Minimum direct gaps of crystals that contain fluorine

The following table collects calculated minimum direct gaps for 11 crystals that contain fluorine. We obtain them with G0W0@PBE in VASP. We use crystal structures that PBE relaxed beforehand. Unlike the other columns, the mean atomic mass comes from the formula alone, not from the calculations.

```
crystal	structure	mean atomic mass (u)	minimum direct gap (eV)
NaBF4	Cmcm	18.3	12.760
NaHF2	R-3m	15.5	11.343
Li2ZrF6	P-31m	24.3	10.941
KScF4	I-4m2	26.7	10.366
NaYF4	R-3m	31.3	10.124
RbNaF2	R-3m	36.6	9.113
Na2TiF6	P-3m1	23.1	8.845
GaF3	R-3c	31.7	8.468
LiCdF3	cubic perovskite	35.3	7.220
K2PtF6	P-3m1	43.0	6.537
BePdF6	R-3	28.7	3.735
```

The minimum direct gap ranges from 3.735 eV for BePdF6 to 12.760 eV for NaBF4. As a rule, the mean atomic mass is lower where the minimum direct gap is larger. RbNaF2 runs against this tendency: its minimum direct gap is larger than that of BePdF6 (9.113 eV against 3.735 eV), yet its mean atomic mass is higher (36.6 u against 28.7 u). Splitting the table, we find a mean minimum direct gap of 10.437 eV for the 5 crystals that contain sodium and of 7.878 eV for all others.